### Aluminium-doped crystals: change in volume per atom and distance to the site's neighbours

Calculated values of change in volume per atom and distance to the site's neighbours for 14 aluminium-doped crystals follow. Method: LDA. Program: GPAW 26.7.0.

\begin{tabular}{lrrrr}
\hline
crystal & crystal structure & defect & change in volume (\%) & mean distance to neighbours (Å) \\
\hline
Si3Ge3N8 & Pm & Al-doped, cell of 28 atoms & 1.663 & 1.8193 \\
Ge3C & R3m & Al-doped, cell of 28 atoms & -1.171 & 2.1374 \\
Hf3TiSi2C6 & P31m & Al-doped, cell of 36 atoms & -0.408 & 2.1448 \\
SrLi2GeS4 & I-42m & Al-doped, +0.8\% biaxial strain in the (001) plane, cell of 32 atoms & -0.510 & 2.2325 \\
Si7Ge & R3m & Al-doped, cell of 32 atoms & 0.452 & 2.4017 \\
Si9Ge & R3m & Al-doped, cell of 40 atoms & 0.634 & 2.4107 \\
SiGe & wurtzite & Al-doped, cell of 36 atoms & 0.493 & 2.4293 \\
Si4Ge5Sn & Cm & Al-doped, cell of 30 atoms & 0.662 & 2.4372 \\
CdS & rock salt & Al-doped, cell of 32 atoms & -0.884 & 2.4770 \\
WSi2 & I4/mmm & Al-doped, cell of 27 atoms & 0.549 & 2.6213 \\
Ga2InSb3 & I-4m2 & Al-doped, cell of 30 atoms & -1.175 & 2.6359 \\
Li4Zn4AsP3 & P-43m & Al-doped, cell of 24 atoms & 0.600 & 2.7074 \\
YTi2Ga4 & I4/mmm & Al-doped, cell of 28 atoms & 0.236 & 2.7476 \\
Y2Ti2SiGe & P4mm & Al-doped, cell of 24 atoms & 0.838 & 2.8733 \\
\hline
\end{tabular}

The change in volume per atom and the distance to the site's neighbours show no clear relation in this table. Al-doped Y2Ti2SiGe has the largest distance to the site's neighbours in the table (2.8733 Å), Al-doped Si3Ge3N8 the smallest distance to the site's neighbours (1.8193 Å).